**Crystals of four elements: density of states near the Fermi level and Fermi velocity**

The table lists density of states near the Fermi level and Fermi velocity for 11 crystals of four elements, calculated with PBEsol in VASP. All structures had been relaxed with PBE before these calculations. The mean atomic mass is not a calculated result. It follows from the chemical formula.

```json
[
  {"crystal": "LiMgHgPd (F-43m)", "DOS within 0.2 eV of the Fermi level (states/eV per atom)": 0.359, "mean Fermi velocity (×10⁵ m/s)": 9.4, "mean atomic mass (u)": 85},
  {"crystal": "TiNbCN (P4/mmm)", "DOS within 0.2 eV of the Fermi level (states/eV per atom)": 0.389, "mean Fermi velocity (×10⁵ m/s)": 7.1, "mean atomic mass (u)": 42},
  {"crystal": "CdSnTeSe (P4/mmm)", "DOS within 0.2 eV of the Fermi level (states/eV per atom)": 0.239, "mean Fermi velocity (×10⁵ m/s)": 6.4, "mean atomic mass (u)": 109},
  {"crystal": "HfWSiGe (Pmmm)", "DOS within 0.2 eV of the Fermi level (states/eV per atom)": 0.554, "mean Fermi velocity (×10⁵ m/s)": 5.4, "mean atomic mass (u)": 116},
  {"crystal": "ScZnAlPd (F-43m)", "DOS within 0.2 eV of the Fermi level (states/eV per atom)": 0.431, "mean Fermi velocity (×10⁵ m/s)": 5.4, "mean atomic mass (u)": 61},
  {"crystal": "TiNbSiC (P4/mmm)", "DOS within 0.2 eV of the Fermi level (states/eV per atom)": 0.449, "mean Fermi velocity (×10⁵ m/s)": 4.8, "mean atomic mass (u)": 45},
  {"crystal": "TaGeSnC (Pmm2)", "DOS within 0.2 eV of the Fermi level (states/eV per atom)": 0.571, "mean Fermi velocity (×10⁵ m/s)": 4.6, "mean atomic mass (u)": 96},
  {"crystal": "TiAlAgRu (F-43m)", "DOS within 0.2 eV of the Fermi level (states/eV per atom)": 0.750, "mean Fermi velocity (×10⁵ m/s)": 3.7, "mean atomic mass (u)": 71},
  {"crystal": "TaVSiC (R3m)", "DOS within 0.2 eV of the Fermi level (states/eV per atom)": 0.902, "mean Fermi velocity (×10⁵ m/s)": 3.5, "mean atomic mass (u)": 68},
  {"crystal": "NiCuIrRu (Pmm2)", "DOS within 0.2 eV of the Fermi level (states/eV per atom)": 1.013, "mean Fermi velocity (×10⁵ m/s)": 3.0, "mean atomic mass (u)": 104},
  {"crystal": "CoPdPtRu (Pmmm)", "DOS within 0.2 eV of the Fermi level (states/eV per atom)": 1.527, "mean Fermi velocity (×10⁵ m/s)": 3.0, "mean atomic mass (u)": 115}
]
```

The table shows a tendency for the density of states near the Fermi level to be lower in crystals whose Fermi velocity is higher. The tendency does not hold in every case. Compare LiMgHgPd and CdSnTeSe: the former has the higher Fermi velocity (9.4 ×10⁵ m/s against 6.4 ×10⁵ m/s), but its density of states near the Fermi level is higher (0.359 states/eV per atom against 0.239 states/eV per atom).